For 12 crystals of space group Pmn2_1, the bulk modulus and Young's modulus were calculated at the MACE-MPA-0 level in MACE. The results are tabulated below.

```
crystal,bulk modulus (GPa),Young's modulus (GPa)
CoNiB2,263.99,288.05
Nb2MnCrP2,226.76,258.01
ZrTiSi2,146.64,233.25
Ti2NiIrSi2,179.10,212.09
Sc2HfPbO6,150.53,172.22
Sc2ZrPbO6,145.86,166.66
Sc2TiPbO6,127.48,153.65
TiPtSiGe,135.27,132.79
Al3Ga3As4P2,79.22,98.61
CaMgO2,82.68,86.68
CoAuSiGe,121.27,82.32
In2PCl,40.50,49.16
```

The highest Young's modulus in the table belonged to CoNiB2, at 288.05 GPa, and the lowest to In2PCl, at 49.16 GPa. Crystals with a higher Young's modulus generally had a higher bulk modulus as well.

Al3Ga3As4P2 and CoAuSiGe went against this trend. Al3Ga3As4P2 had the higher Young's modulus of the two (98.61 GPa against 82.32 GPa), yet its bulk modulus was lower: 79.22 GPa against 121.27 GPa. The Young's modulus increased at every step down the group: Sc2TiPbO6 153.65 GPa, Sc2ZrPbO6 166.66 GPa, Sc2HfPbO6 172.22 GPa.